Maximum gap near the Fermi level and maximum atomic spin moment of point defects in crystals that contain oxygen, calculated values

We report the maximum gap near the Fermi level and maximum atomic spin moment of 14 point defects in crystals that contain oxygen. Each value was calculated with r2SCAN, as implemented in VASP.

| crystal | crystal structure | defect | max. gap near the Fermi level (eV) | max. spin moment of an atom (μB) |
|---|---|---|---|---|
| BaNiO2 | Cmcm | Fe-doped, cell of 32 atoms | 0.36 | 2.488 |
| Ga2O3 | C2/m | 12.5% Ni | 0.77 | 0.880 |
| ZnO | zinc blende | Co-doped, cell of 32 atoms | 0.82 | 2.608 |
| MnSnO3 | R-3 | Nb-doped, cell of 40 atoms | 1.05 | 4.529 |
| SrAu2O4 | I4_1/a | Au interstitial, cell of 29 atoms | 1.49 | 0.161 |
| MgMnO2 | P2_1/m | Mn-on-Mg antisite (site 2 of 2), cell of 32 atoms | 1.75 | 4.466 |
| Ni2SiO4 | spinel | Cl-doped, cell of 28 atoms | 1.84 | 1.641 |
| MgZn2O3 | Cm | Mg vacancy (site 1 of 2), cell of 35 atoms | 2.00 | 0.295 |
| BiVO4 | I4_1/amd | 12.5% W | 2.48 | 0.856 |
| YAuO2 | P6_3/mmc | Y vacancy, cell of 31 atoms | 2.93 | 0.261 |
| NbAlO4 | C2/m | 25% Sn | 3.03 | 0.679 |
| Sr2Ti3O8 | C2/m | Sc-doped, cell of 26 atoms | 3.14 | 0.183 |
| Li2O | R-3m | 12.5% N, +2% biaxial strain in the (111) plane | 4.05 | 0.551 |
| Zr3HfO8 | P-4m2 | 16.7% Y | 4.66 | 0.105 |

The maximum gap near the Fermi level is largest for Zr3HfO8 with 16.7% Y (4.66 eV) and smallest for Fe-doped BaNiO2 (0.36 eV). Where the maximum atomic spin moment is larger, the maximum gap near the Fermi level is usually smaller. The trend does not hold for NbAlO4 with 25% Sn and the Au interstitial in SrAu2O4. Although the maximum atomic spin moment of NbAlO4 with 25% Sn is larger (0.679 μB compared with 0.161 μB), its maximum gap near the Fermi level is larger, at 3.03 eV against 1.49 eV. A further exception involves the Mn-on-Mg antisite in MgMnO2 and Ga2O3 with 12.5% Ni: the Mn-on-Mg antisite in MgMnO2 has the larger maximum atomic spin moment (4.466 μB against 0.880 μB for Ga2O3 with 12.5% Ni), while its maximum gap near the Fermi level (1.75 eV) is larger than that of Ga2O3 with 12.5% Ni (0.77 eV).